The following table gives calculated values for the ionisation energy and minimum direct gap of 7 films with (010) faces. The calculations were carried out in VASP 6.6.1 with rSCAN. The crystal structures used here had previously been relaxed with PBEsol.

```
crystal         crystal structure    film  ionisation energy (eV)  minimum direct gap (eV)
Ga2AsP(010)                    Cm   5.9 Å                   5.748                    1.568
CaHgF4(010)                  Cmmm  11.1 Å                   7.482                    2.356
TaVO5(010)                 P2_1/m   5.6 Å                   7.286                    2.512
Li2HfO3(010)                 C2/c  13.4 Å                   5.756                    3.639
Na2SO4(010)                  Fddd  12.2 Å                   6.835                    5.125
AgBi2S3Br(010)             P2_1/m  10.0 Å                   5.496                    1.439
CsRbCu2O4(010)               Amm2   7.6 Å                   3.959                    0.969
```

Among these crystals, the ionisation energy is highest for CaHgF4(010) and lowest for CsRbCu2O4(010), with values of 7.482 eV and 3.959 eV respectively. Broadly speaking, the minimum direct gap increases with the ionisation energy in this set, so that a higher ionisation energy generally means a larger minimum direct gap. The trend does not hold for CaHgF4(010) and Li2HfO3(010). Although the ionisation energy of CaHgF4(010) is higher (7.482 eV compared with 5.756 eV), its minimum direct gap of 2.356 eV is smaller than the 3.639 eV of Li2HfO3(010). Although Ga2AsP(010) and Li2HfO3(010) have almost equal ionisation energy, 5.748 eV and 5.756 eV, their values of minimum direct gap are clearly different, 1.568 eV and 3.639 eV.